**Crystals that contain arsenic: volume per atom, density and band gap**

9 crystals that contain arsenic with their volume per atom, density and band gap, calculated with r2SCAN in the unnamed plane-wave code.

| crystal | volume per atom (Å³) | density (g/cm³) | band gap (eV) |
|---|---|---|---|
| Ga2SnPbAs2P2 (Cm) | 21.941 | 6.406 | 0.000 |
| AlGaBiAs (P3m1) | 27.271 | 5.794 | 0.000 |
| Ga2SbAs (P3m1) | 25.783 | 5.412 | 0.000 |
| CdGeAsP (I2_12_12_1) | 23.811 | 5.072 | 0.669 |
| AlSb2AsP2 (P3m1) | 30.302 | 3.721 | 0.157 |
| Al6Sb3AsP2 (P31m) | 25.161 | 3.652 | 0.769 |
| Al4AsPS3 (P-6m2) | 19.372 | 2.953 | 0.000 |
| Li6AsPO8 (Pm) | 9.964 | 2.870 | 5.578 |
| Al5AsP4 (Imm2) | 20.996 | 2.639 | 1.774 |

Density tends to fall as band gap rises in this table. An exception is CdGeAsP: its band gap is larger than that of Al4AsPS3 (0.669 eV against 0.000 eV), yet its density is higher (5.072 g/cm³ against 2.953 g/cm³).

The calculations leave open whether every crystal here can be made. Some are known only on paper.